Listed are 8 crystals of space group Pm-3m together with their density and volume per atom. The values were calculated in VASP 6.6.1 with BLYP. No calculation enters the mean atomic mass, which is determined by the formula of each crystal. With BLYP, the calculated volume is usually a little larger than the measured one, which makes the density slightly too low.

| crystal | density (g/cm³) | volume per atom (Å³) | mean atomic mass (u) |
|---|---|---|---|
| Bi | 9.2 | 37.9 | 208.98 |
| Hf | 11.5 | 25.8 | 178.49 |
| Ba | 3.4 | 67.5 | 137.33 |
| Te | 5.9 | 35.8 | 127.60 |
| Rb | 1.3 | 110.9 | 85.47 |
| Ca | 1.5 | 45.5 | 40.08 |
| Mg | 1.4 | 29.7 | 24.30 |
| Be | 1.4 | 10.5 | 9.01 |

The mean atomic mass and the density tend to increase together: where the mean atomic mass is higher, the density is mostly higher too. An exception is Rb compared with Mg: its mean atomic mass is higher, 85.47 u against 24.30 u, yet its density, 1.3 g/cm³, is lower than the 1.4 g/cm³ of Mg. The density of Rb is below that of Mg even though its atoms are heavier. This follows from the volume per atom, which is 110.9 Å³ for Rb and 29.7 Å³ for Mg.